# Survey of band gap and electron affinity across films with (11-20) faces

Listed below are 9 films with (11-20) faces together with their band gap and electron affinity, each obtained from a rev-vdW-DF2 calculation in VASP 6.6.1. Structural relaxation was carried out separately, with PBEsol, before the present calculations were run.

```
crystal	crystal structure	film	band gap (eV)	electron affinity (eV)
KYF4(11-20)	R-3m	4.0 Å	6.24	1.80
Pb2SeS(11-20)	R-3m	4.3 Å	1.54	3.40
Al4C3(11-20)	R-3m	6.7 Å	1.41	3.55
SnPbSeS(11-20)	R3m	4.2 Å	1.27	3.59
NbCuO3(11-20)	R-3c	10.3 Å	0.92	4.92
ScAlN2(11-20)	R-3m	9.1 Å	0.91	3.10
MgPbO3(11-20)	R3c	10.8 Å	0.85	6.32
ScAlInN3(11-20)	P3m1	9.4 Å	0.40	4.05
Si2GeC(11-20)	P3m1	3.5 Å	0.27	4.58
```

Taken as a whole, the table suggests that a smaller band gap usually accompanies a larger electron affinity. An exception is Al4C3(11-20) compared with ScAlN2(11-20): although the electron affinity of Al4C3(11-20) is larger (3.55 eV against 3.10 eV), its band gap is larger (1.41 eV against 0.91 eV).